For each of 9 crystals that contain magnesium, the table gives the static permittivity, mean nearest-neighbour distance and electronic permittivity as calculated with PBE in VASP.

| crystal | structure | static relative permittivity | mean nearest-neighbour distance (Å) | electronic relative permittivity |
|---|---|---|---|---|
| MgSi2SnO7 | C2 | 9.94 | 1.7171 | 3.21 |
| Mg2ZrO4 | spinel | 10.06 | 2.0261 | 3.63 |
| MgZnO2 | I-42d | 7.68 | 1.9912 | 3.73 |
| MgZnO2 | P4/mmm | 17.68 | 2.1450 | 4.31 |
| MgCdSn2O6 | R3 | 12.37 | 2.0936 | 4.42 |
| Mg3ZnS4 | Cm | 7.48 | 2.4120 | 4.44 |
| SrMgS2 | R-3m | 14.66 | 2.7659 | 5.19 |
| Mg3Zn2CdSe3S3 | Cm | 8.78 | 2.4646 | 5.39 |
| MgCdS2 | R-3m | 25.06 | 2.6616 | 6.89 |

The mean nearest-neighbour distance and the electronic permittivity tend to move together in this set: crystals with a larger mean nearest-neighbour distance usually have a higher electronic permittivity. Mg2ZrO4 does not follow this: its mean nearest-neighbour distance is larger than that of MgZnO2 (I-42d) (2.0261 Å against 1.9912 Å), yet its electronic permittivity is lower (3.63 against 3.73). The largest mean nearest-neighbour distance in the table belongs to SrMgS2 (2.7659 Å), the smallest to MgSi2SnO7 (1.7171 Å).